For 10 films with (0001) faces, the electron affinity and minimum direct gap were calculated with r2SCAN in VASP, and the results are collected in the table. The crystal structures had been relaxed with PBEsol before these calculations.

```
crystal,crystal structure,film,electron affinity (eV),minimum direct gap (eV)
Bi2O3(0001),R-3c,4.6 Å,2.532,2.2
GeO2(0001),P3_221,7.6 Å,5.293,3.4
SnO2(0001),P3_121,8.3 Å,5.471,2.3
Sn(0001),P6_3/mmc,"7.6 Å, H-capped",4.291,0.4
La2O3(0001),P-3m1,12.1 Å,1.231,4.5
Ge15Sb2N18(0001),–,"8 Å, Sb at the surface",4.465,0.9
Na3Sb(0001),P6_3/mmc,18.9 Å,1.868,1.0
Ge15P2N18(0001),–,"8 Å, P at the surface",4.693,1.3
Te(0001),P3_221,11.9 Å,5.001,0.6
CO2(0001),P3_121,4.6 Å,3.615,6.3
```

The electron affinity ranges from 1.231 eV for La2O3(0001) to 5.471 eV for SnO2(0001). The electron affinity does not follow the minimum direct gap in any clear way for these crystals. Of the crystals listed, 3 contain germanium. Their mean electron affinity is 4.817 eV, while that of the others is 3.430 eV.